We consider 8 crystals of two elements. Their volume per atom and band gap were calculated with the unnamed code at the BLYP+D3(BJ) level and are listed below. The column with the mean atomic mass requires no calculation, since it is determined by the formula alone.

```
crystal	structure	volume per atom (Å³)	mean atomic mass (u)	band gap (eV)
ZnS	P6_3mc	19.5	48.7	2.14
ZnO	wurtzite	12.1	40.7	0.92
SrO	rock salt	17.0	51.8	3.45
BAs	zinc blende	13.6	42.9	1.42
GaSb	zinc blende	28.8	95.7	0.00
MgSe	rock salt	19.5	51.6	1.95
Ti3Si	Fm-3m	14.2	42.9	0.00
PbSe	rock salt	29.2	143.1	0.46
```

- On the whole, the crystals with the higher mean atomic mass are also those with the larger volume per atom.
- Not every pair follows this pattern. For SrO the mean atomic mass is 51.8 u and for ZnS it is 48.7 u, so SrO has the higher mean atomic mass, yet the volume per atom of SrO, 17.0 Å³, is smaller than the 19.5 Å³ of ZnS.
- The volume per atom is largest for PbSe, at 29.2 Å³, and smallest for ZnO, at 12.1 Å³.